For this exercise we took 8 titanium vacancies and calculated their density of states near the Fermi level, outward shift of the neighbours and defect formation energy with PBEsol, using the unnamed code. The results are in the table.

| crystal | crystal structure | defect | DOS within 0.4 eV of the Fermi level (states/eV per atom) | mean outward shift of neighbours (Å) | defect formation energy (eV) |
|---|---|---|---|---|---|
| Ti4Si3Ge | P2/m | Ti vacancy (site 1 of 2), cell of 31 atoms | 0.630 | −0.1 | 1.882 |
| Ti2CN | C2/m | Ti vacancy (next to 3 C and 3 N), cell of 31 atoms | 0.230 | 0.1 | 6.039 |
| TiTaSi4 | F222 | Ti vacancy, cell of 35 atoms | 0.302 | 0.0 | 4.033 |
| Hf4TiC5 | R-3m | Ti vacancy, cell of 39 atoms | 0.252 | 0.1 | 9.375 |
| Ti2ZnSn | Pmmm | Ti vacancy, cell of 31 atoms | 0.823 | 0.0 | 1.524 |
| Ti3Se4 | P6_3/m | Ti vacancy, cell of 27 atoms | 0.616 | 0.0 | −0.159 |
| Hf2Ti3C2N3 | R3m | Ti vacancy (site 3 of 3), cell of 39 atoms | 0.275 | 0.1 | 6.374 |
| Ti | P6/mmm | Ti vacancy (14-fold site), cell of 35 atoms | 1.222 | 0.0 | 3.289 |

Next we compared the outward shift of the neighbours with the density of states near the Fermi level. Crystals with a larger outward shift of the neighbours mostly had a lower density of states near the Fermi level, though not in every case. The trend breaks for the Ti vacancy in Ti and the Ti vacancy in Ti4Si3Ge. Although the outward shift of the neighbours of the Ti vacancy in Ti is larger (0.0 Å, compared with −0.1 Å for the Ti vacancy in Ti4Si3Ge), the density of states near the Fermi level of the Ti vacancy in Ti is higher (1.222 states/eV per atom, compared with 0.630 states/eV per atom). The density of states near the Fermi level was highest for the Ti vacancy in Ti at 1.222 states/eV per atom and lowest for the Ti vacancy in Ti2CN at 0.230 states/eV per atom. Averaged over the 3 crystals that contain carbon, the density of states near the Fermi level was 0.252 states/eV per atom. Averaged over the others, it was 0.719 states/eV per atom.

All defects were treated as neutral, and their energies were given for atoms exchanged with the pure elements.